Calculated minimum direct gaps of crystals that contain gallium

I calculated the minimum direct gaps of 7 crystals that contain gallium with TASK, using VASP 6.6.1, and collect the results in the table below. The structures used here had been relaxed with r2SCAN in advance. The mean atomic mass column requires no calculation, as it is determined by the formula of each crystal.

```json
[
  {"crystal": "GaP", "structure": "P4_2/mnm", "minimum direct gap (eV)": 2.154, "mean atomic mass (u)": 50},
  {"crystal": "Al3GaAsP3", "structure": "Pmm2", "minimum direct gap (eV)": 2.456, "mean atomic mass (u)": 40},
  {"crystal": "AlGa4In3P8", "structure": "Pm", "minimum direct gap (eV)": 1.842, "mean atomic mass (u)": 56},
  {"crystal": "AlGa2In2As5", "structure": "I-4m2", "minimum direct gap (eV)": 1.346, "mean atomic mass (u)": 77},
  {"crystal": "YV2GaO8", "structure": "I-4", "minimum direct gap (eV)": 2.684, "mean atomic mass (u)": 32},
  {"crystal": "GaP", "structure": "zinc blende", "minimum direct gap (eV)": 3.142, "mean atomic mass (u)": 50},
  {"crystal": "V2GaBiO8", "structure": "P-1", "minimum direct gap (eV)": 2.477, "mean atomic mass (u)": 42}
]
```

The calculated minimum direct gap is smallest for AlGa2In2As5, with 1.346 eV, and largest for GaP (zinc blende), with 3.142 eV. I observe a general tendency for the minimum direct gap to be smaller in crystals whose mean atomic mass is higher, with some exceptions. This does not hold for GaP (zinc blende) and Al3GaAsP3. Although GaP (zinc blende) has the higher mean atomic mass (50 u against 40 u), its minimum direct gap (3.142 eV) is larger than that of Al3GaAsP3 (2.456 eV).